For this exercise we took 14 crystals of four elements and calculated their mean nearest-neighbour distance and density with PBE+D3(BJ), using VASP. The results are in the table. The column with the mean atomic mass was taken from the formulas, not from the calculations.

```
crystal      structure  mean nearest-neighbour distance (Å)  mean atomic mass (u)  density (g/cm³)
Tl4TeSeC2          R3m                                 2.43                   131            8.389
HfW3Te3Se5          Pm                                 2.60                   126            9.365
HfSnP2I2            Pm                                 2.68                   102            6.151
ScSb3Te2Se4        R3m                                 2.85                    98            6.010
ZrHfP2I2            Pm                                 2.68                    98            6.185
VAlAs2I2            Cm                                 2.56                    80            5.126
Nb3WSe4S4           Cm                                 2.49                    76            6.386
ReW2MoS8          P3m1                                 2.40                    76            7.276
Ta2VMoS8          Pmm2                                 2.41                    64            5.918
AlGaSbP           P3m1                                 2.45                    62            4.223
VSbP2Cl2         P-6m2                                 2.59                    51            3.890
Ba2SnPbH8         P4mm                                 2.26                    51            5.388
FeCuPCl           Pmm2                                 2.30                    46            4.377
AlGaCO              Pm                                 1.92                    31            4.312
```

- When we sorted the crystals by mean atomic mass, the mean nearest-neighbour distance mostly rose along with it: where the mean atomic mass was higher, the mean nearest-neighbour distance was usually larger too.
- The trend breaks for Tl4TeSeC2 and VSbP2Cl2. Although the mean atomic mass of Tl4TeSeC2 is higher (131 u, compared with 51 u for VSbP2Cl2), the mean nearest-neighbour distance of Tl4TeSeC2 is smaller (2.43 Å, compared with 2.59 Å).
- Looking down the mean nearest-neighbour distance column, we found the largest value for ScSb3Te2Se4 (2.85 Å) and the smallest for AlGaCO (1.92 Å).